### Crystals of space group I4/m: calculated lattice parameter a and minimum direct gap

We calculated the lattice parameter a and minimum direct gap of 7 crystals of space group I4/m with optB88-vdW in SIESTA. The results are collected in the table. Unlike the other columns, the mean atomic mass requires no calculation beyond the formula.

| crystal | a (Å) | mean atomic mass (u) | minimum direct gap (eV) |
|---|---|---|---|
| Sr2TiSnO6 | 5.647 | 44 | 2.644 |
| Sr2HfSnO6 | 5.764 | 57 | 3.699 |
| Sr2ZrSnO6 | 5.784 | 48 | 3.536 |
| Ba2HfPbO6 | 6.021 | 76 | 1.539 |
| Ba2ZrPbO6 | 6.040 | 67 | 1.514 |
| Sc4AlN5 | 7.009 | 28 | 1.210 |
| Sc4GaN5 | 7.078 | 32 | 1.474 |

Among these crystals, the minimum direct gap is largest for Sr2HfSnO6, at 3.699 eV, and smallest for Sc4AlN5, at 1.210 eV. As a tendency, the minimum direct gap is smaller for the crystals with a larger lattice parameter a. Sr2HfSnO6 and Sr2TiSnO6 run against this tendency. The lattice parameter a is 5.764 Å for Sr2HfSnO6 and 5.647 Å for Sr2TiSnO6, but the minimum direct gap of Sr2HfSnO6, 3.699 eV, is larger than that of Sr2TiSnO6, 2.644 eV. The minimum direct gap increases steadily down the group in the series Sr2TiSnO6 2.644 eV, Sr2ZrSnO6 3.536 eV, Sr2HfSnO6 3.699 eV.